A table of crystals of two elements with formation energy, density and volume per atom

Here are 9 crystals of two elements. We calculated their formation energy, density and volume per atom with PBE, using GPAW. The mean atomic mass is just the formula, worked out. No calculation needed. PBE volumes usually come out a bit above measured ones. So expect densities a bit too low.

| crystal | structure | mean atomic mass (u) | formation energy (eV/atom) | density (g/cm³) | volume per atom (Å³) |
|---|---|---|---|---|---|
| Nb2O5 | Pbam | 37.97 | −2.6623 | 3.577 | 17.63 |
| NbGa3 | I4/mmm | 75.52 | −0.3186 | 7.782 | 16.12 |
| Ni5Te8 | C2/m | 101.10 | −0.2226 | 7.733 | 21.71 |
| Si3Ge | C2/m | 39.22 | 0.0169 | 3.062 | 21.27 |
| InTl | R-3m | 159.60 | 0.0218 | 9.173 | 28.89 |
| AgSe3 | Im-3m | 86.20 | 0.0374 | 6.630 | 21.59 |
| PbBi3 | Cm | 208.53 | 0.0701 | 9.691 | 35.73 |
| Mn4H5 | P-42m | 24.98 | 0.0913 | 5.457 | 7.60 |
| ZnBe5 | P6/mmm | 18.41 | 0.1308 | 3.237 | 9.44 |

Which crystal has the largest volume per atom? That's PbBi3, at 35.73 Å³. The smallest belongs to Mn4H5, at 7.60 Å³. Put the mean atomic mass next to the volume per atom. Mostly, when one goes up, so does the other. Here's an exception. The mean atomic mass of NbGa3, 75.52 u, is higher than the 37.97 u of Nb2O5. Even so, the volume per atom of NbGa3 is smaller: 16.12 Å³, where Nb2O5 has 17.63 Å³.